The table lists the elastic constant C44, bulk modulus and minimum optical phonon frequency of 11 crystals of three elements, which we calculate with PET-OMat-S in UPET.

```
crystal   structure  C44 (GPa)  bulk modulus (GPa)  min. optical phonon at Γ (cm⁻¹)
Mn2ZnNi      P4/mmm        100              135.62                            152.3
Mg3PbS4       Pm-3m         34               64.02                             68.0
CuPd2Sn        P3m1         39              104.02                             65.2
MnFeSe2       P-3m1         41              106.19                            130.1
BaCuSn3        I4mm         21               46.81                             60.6
Ni2AuPd       I-4m2         62              170.60                            126.5
TiMo3N4       Pm-3m         25              262.26                           -376.6
CdCo2O3       I-4m2         39              114.55                             79.0
In3BrCl2      P-6m2          6               16.97                             12.5
TiTaRu2      P4/mmm         82              225.32                            126.2
Co5NiCu2     P4/mmm        118              173.59                             75.3
```

A higher elastic constant C44 largely goes together with a higher minimum optical phonon frequency, though not for every pair of crystals. Co5NiCu2 departs from this trend: its elastic constant C44 is higher than that of MnFeSe2 (118 GPa against 41 GPa), yet its minimum optical phonon frequency is lower (75.3 cm⁻¹ against 130.1 cm⁻¹). A negative frequency in this table stands for an imaginary mode and indicates that the crystal is not stable in the structure considered.